Bulk modulus, density and elastic constant C44 in a set of crystals that contain copper

Calculations with PET-OMat-S, performed in UPET, provide the bulk modulus, density and elastic constant C44 of the 13 crystals that contain copper tabulated below.

| crystal | structure | bulk modulus (GPa) | density (g/cm³) | C44 (GPa) |
|---|---|---|---|---|
| MgCuTe2 | P3m1 | 39.9 | 4.789 | 4.40 |
| RbKCu2F6 | Fm-3m | 70.9 | 4.381 | 34.23 |
| Al4CuRu | I422 | 75.6 | 4.808 | 41.93 |
| ZrCuPb2 | P4/nmm | 76.7 | 10.685 | 2.96 |
| CuAgAuSn | P3m1 | 80.0 | 9.984 | 25.00 |
| CdCu2O3 | P6_3mc | 109.9 | 5.993 | 9.08 |
| Zr2CuAgSi4 | P-4m2 | 123.7 | 5.925 | 87.68 |
| CuAgPd2 | Heusler | 132.2 | 10.508 | 67.01 |
| ZnFeCuMo | P4mm | 155.8 | 8.732 | 104.34 |
| CuO | rock salt | 168.8 | 6.910 | 17.96 |
| Co7Cu | P4/mmm | 179.0 | 9.001 | 131.18 |
| Co4Ni3Cu | P-4m2 | 179.7 | 9.033 | 128.90 |
| Ni6Cu2C | Fm-3m | 197.6 | 8.631 | 89.01 |

The elastic constant C44 ranges from 2.96 GPa for ZrCuPb2 to 131.18 GPa for Co7Cu. In general, the bulk modulus is higher where the elastic constant C44 is higher. A counterexample is provided by RbKCu2F6 and CdCu2O3. The former has the higher elastic constant C44, 34.23 GPa as opposed to 9.08 GPa, but the lower bulk modulus, 70.9 GPa as opposed to 109.9 GPa. With an elastic constant C44 of 87.68 GPa, Zr2CuAgSi4 is nearly matched by Ni6Cu2C (89.01 GPa) in this respect, yet the bulk modulus differs markedly, being 123.7 GPa for Zr2CuAgSi4 and 197.6 GPa for Ni6Cu2C.